Work function, density of states near the Fermi level and surface energy of films with (110) faces

Below are 12 films with (110) faces with their work function, density of states near the Fermi level and surface energy, each calculated with PBE using VASP 6.6.1.

```
crystal        crystal structure    film  work function (eV)  DOS within 0.2 eV of the Fermi level (states/eV per atom)  surface energy (J/m²)
IrO2(110)                 rutile   6.4 Å               6.025                                                      0.682                   1.40
MoB4(110)                   Immm  10.2 Å               5.033                                                      0.246                   1.96
Au(110)                      fcc  13.2 Å               4.963                                                      0.324                   0.91
Zn2CoAu(110)              P4/mmm   6.6 Å               4.750                                                      0.936                   1.07
Fe4Ni3(110)                 C2/m   7.9 Å               4.631                                                      1.056                   2.14
TiTaCoRu(110)               P4mm   4.4 Å               4.276                                                      0.829                   2.03
TaC(110)               rock salt  11.1 Å               4.086                                                      0.374                   3.25
HfWTe8(110)                 P422  14.0 Å               3.988                                                      0.346                   0.15
Ta2VC3(110)               I4/mmm   8.8 Å               3.753                                                      0.481                   1.43
HfTaNbC3(110)               I4mm   4.5 Å               3.214                                                      0.394                   1.71
HfTi2CN2(110)             I4/mmm   8.9 Å               3.031                                                      0.314                   1.18
Hf2TiN3(110)              I4/mmm   8.9 Å               2.248                                                      0.440                   1.46
```

The surface energy does not follow the density of states near the Fermi level in any clear way here.